The table below gives the volume per atom and density of 17 crystals that contain aluminium, as calculated with PBEsol in VASP.

<table>
<tr><th>crystal</th><th>volume per atom (Å³)</th><th>density (g/cm³)</th></tr>
<tr><td>AlCl (rock salt)</td><td>26.0</td><td>1.99</td></tr>
<tr><td>GaAlN2 (Pmn2_1)</td><td>10.9</td><td>4.75</td></tr>
<tr><td>AlGaO3 (R32)</td><td>9.1</td><td>5.26</td></tr>
<tr><td>AlFe3B (Pm-3m)</td><td>10.8</td><td>6.33</td></tr>
<tr><td>ScAl2As3 (Imm2)</td><td>18.9</td><td>4.74</td></tr>
<tr><td>AlRu (rock salt)</td><td>15.0</td><td>7.09</td></tr>
<tr><td>AlGa3P4 (Pmm2)</td><td>20.2</td><td>3.71</td></tr>
<tr><td>Al2Cu (I4/mmm)</td><td>15.7</td><td>4.14</td></tr>
<tr><td>AlGa3P4 (P1)</td><td>20.2</td><td>3.70</td></tr>
<tr><td>MnAl3 (Fm-3m)</td><td>13.4</td><td>4.20</td></tr>
<tr><td>Ga3AlN4 (Cm)</td><td>11.1</td><td>5.45</td></tr>
<tr><td>Nb2AlC (P6_3/mmc)</td><td>14.3</td><td>6.53</td></tr>
<tr><td>AlBH6 (R-3)</td><td>6.2</td><td>1.47</td></tr>
<tr><td>AlGa3O6 (R3)</td><td>9.4</td><td>5.86</td></tr>
<tr><td>TiAl (WC type)</td><td>16.2</td><td>3.83</td></tr>
<tr><td>TiAl3 (Cu3Au type)</td><td>15.4</td><td>3.47</td></tr>
<tr><td>ScAlH6 (P1)</td><td>7.1</td><td>2.29</td></tr>
</table>

- For the crystals listed, knowledge of the volume per atom gives little indication of the density.
- For a crystal, the density is the ratio of the mean atomic mass to the volume per atom. A mass in u divided by a volume in Å³, times 1.6605, gives the density in g/cm³.
- The values of density lie between 1.47 g/cm³, found for AlBH6, and 7.09 g/cm³, found for AlRu.